Lattice parameter c and Debye temperature of crystals with the wurtzite structure

I calculated lattice parameter c and Debye temperature for 6 crystals with the wurtzite structure with LDA, using SIESTA 5.4.2. The results are collected in the table below.

| crystal | c (Å) | elastic Debye temperature (K) |
|---|---|---|
| ZnTe | 7.037 | 209.5 |
| GaN | 5.163 | 624.9 |
| ZnS | 6.184 | 344.5 |
| ZnO | 5.146 | 350.1 |
| ZnSe | 6.525 | 255.5 |
| SiSn | 6.939 | 321.0 |

Sorting by lattice parameter c shows a tendency: the crystals with a larger lattice parameter c mostly have a lower Debye temperature. GaN and ZnO are an exception. GaN has the larger lattice parameter c (5.163 Å against 5.146 Å). Yet its Debye temperature is higher, at 624.9 K against 350.1 K.

For the series ZnO 5.146 Å, ZnS 6.184 Å, ZnSe 6.525 Å, ZnTe 7.037 Å, in which one element moves down its group, I find that the lattice parameter c increases steadily. I obtain almost equal lattice parameters c for GaN and ZnO, 5.163 Å and 5.146 Å, yet a Debye temperature of 624.9 K for GaN and 350.1 K for ZnO.